# Calculated densities of states near the Fermi level for crystals of space group P4/mmm

For 9 crystals of space group P4/mmm, the table reports the densities of states near the Fermi level. These are calculated values: FLEUR was used with PW91 throughout. Before these calculations, all structures were relaxed with a different method, r2SCAN. The mean atomic mass depends only on the formula and is listed for reference, not as a calculated result.

| crystal | DOS within 0.2 eV of the Fermi level (states/eV per atom) | mean atomic mass (u) |
|---|---|---|
| Ti3NbN4 | 0.42 | 36.6 |
| Ba2TiTaO6 | 0.23 | 59.9 |
| NaCu4Se3 | 0.37 | 64.3 |
| KCu4Se3 | 0.39 | 66.3 |
| CsCu4Se3 | 0.45 | 78.0 |
| TlCu4Se3 | 0.38 | 86.9 |
| Ta3Ge5 | 0.79 | 113.2 |
| Ta3As5 | 0.72 | 114.7 |
| GaPt6As | 0.70 | 164.4 |

Ta3Ge5 has the highest density of states near the Fermi level in this set, 0.79 states/eV per atom, while Ba2TiTaO6 has the lowest, 0.23 states/eV per atom. There is a tendency, with some exceptions, for the density of states near the Fermi level to be higher in crystals where the mean atomic mass is higher. Not every pair follows the trend. NaCu4Se3, whose mean atomic mass is higher than that of Ti3NbN4 (64.3 u versus 36.6 u), has a density of states near the Fermi level of 0.37 states/eV per atom, which is lower than the 0.42 states/eV per atom found for Ti3NbN4. GaPt6As and Ta3Ge5 also go against the tendency. Of the two, GaPt6As has the higher mean atomic mass (164.4 u versus 113.2 u), and still its density of states near the Fermi level is lower, with 0.70 states/eV per atom for GaPt6As against 0.79 states/eV per atom for Ta3Ge5. For the 4 crystals in the table that contain selenium, the density of states near the Fermi level averages 0.40 states/eV per atom, while the remaining crystals average 0.57 states/eV per atom.